# Table of Fermi velocity and density of states near the Fermi level for crystals of space group P6/mmm

My calculations with PBEsol in FLEUR gave the Fermi velocity and density of states near the Fermi level of the 9 crystals of space group P6/mmm shown in the table. Unlike the other columns, the mean atomic mass comes from the formula and not from the calculations.

| crystal | mean Fermi velocity (×10⁵ m/s) | DOS within 0.2 eV of the Fermi level (states/eV per atom) | mean atomic mass (u) |
|---|---|---|---|
| Hg | 11.833 | 0.19 | 200.59 |
| NaZn2 | 10.060 | 0.31 | 51.25 |
| TlBi2 | 10.787 | 0.47 | 207.45 |
| NbGa2 | 4.557 | 0.51 | 77.45 |
| Si2Sn | 11.102 | 0.55 | 58.29 |
| LaGa2 | 4.518 | 0.56 | 92.79 |
| LaCu2 | 5.367 | 0.61 | 88.67 |
| CrAl2 | 2.547 | 0.72 | 35.32 |
| CrP2 | 3.791 | 1.00 | 37.98 |

There is a rough trend in the table. The crystals with a higher density of states near the Fermi level usually have a lower Fermi velocity. I noticed at least one case that does not fit. With 0.55 states/eV per atom, the density of states near the Fermi level of Si2Sn is higher than the 0.31 states/eV per atom of NaZn2, but the Fermi velocity of Si2Sn is higher, at 11.102 ×10⁵ m/s against 10.060 ×10⁵ m/s. Although the density of states near the Fermi level of Si2Sn (0.55 states/eV per atom) hardly differs from that of LaGa2 (0.56 states/eV per atom), the Fermi velocity is 11.102 ×10⁵ m/s in one case and 4.518 ×10⁵ m/s in the other. Of all the crystals in the table, CrP2 has the highest density of states near the Fermi level (1.00 states/eV per atom) and Hg the lowest (0.19 states/eV per atom).